### Calculated net spin moment per atom and mean nearest-neighbour distance of single layers

We report the net spin moment per atom and mean nearest-neighbour distance of 14 single layers, calculated at the PBE level with the unnamed code.

```
crystal     net moment per atom (μB)  mean nearest-neighbour distance (Å)
CdCoBr4                        0.500                                2.651
MnPTe3                         0.842                                2.525
Fe2AsPTe6                      0.012                                2.509
MnZnCl4                        0.833                                2.505
MgMnZn2Cl8                     0.417                                2.502
FeSbSe4                        0.267                                2.502
Ti2Br3Cl3                      0.250                                2.491
TiNbS4                         0.166                                2.465
TiCl3                          0.250                                2.427
Ni2P2Se5S                      0.361                                2.242
NiPSe2S                        0.372                                2.211
NiPSeS2                        0.385                                2.171
MnPS3                          0.998                                2.163
CoC2S2N2                       0.143                                1.407
```

Values of the net spin moment per atom range from 0.012 μB for Fe2AsPTe6 to 0.998 μB for MnPS3. No clear relationship between the mean nearest-neighbour distance and the net spin moment per atom emerges from this table.